Calculated Fermi velocities for crystals of two elements

The table lists the Fermi velocities of 14 crystals of two elements, calculated with PW91 in PySCF. The geometries used here had been relaxed with PBE. Unlike the other columns, the mean atomic mass follows directly from the formula.

```
crystal    structure  mean Fermi velocity (×10⁵ m/s)  mean atomic mass (u)
FeS        NiAs type                            2.65                    44
NbN         wurtzite                            3.22                    53
NbN      zinc blende                            3.58                    53
SiSn           P-3m1                            4.34                    73
NdO        rock salt                            2.96                    80
GeSb       NiAs type                            8.54                    97
WN           WC type                            7.03                    99
PtSi       rock salt                            9.18                   112
ErAs       rock salt                            0.59                   121
WMo             Cmmm                            7.60                   140
WMo             Cmme                            7.24                   140
InBi          P4/nmm                            6.52                   162
AuBi2       fluorite                           12.83                   205
PbBi          P4/mmm                           11.25                   208
```

At 12.83 ×10⁵ m/s, the Fermi velocity of AuBi2 is the highest in the table. That of ErAs, at 0.59 ×10⁵ m/s, is the lowest. Where the Fermi velocity is higher, the mean atomic mass is usually higher as well. SiSn has a higher Fermi velocity than ErAs (4.34 ×10⁵ m/s against 0.59 ×10⁵ m/s). Its mean atomic mass, at 73 u, is nevertheless lower than the 121 u of ErAs. GeSb and InBi form a further exception: GeSb has the higher Fermi velocity (8.54 ×10⁵ m/s against 6.52 ×10⁵ m/s), yet its mean atomic mass is lower than that of InBi (97 u against 162 u). Crystals that contain bismuth, 3 in number, average 10.20 ×10⁵ m/s in Fermi velocity. The remaining ones average 5.18 ×10⁵ m/s.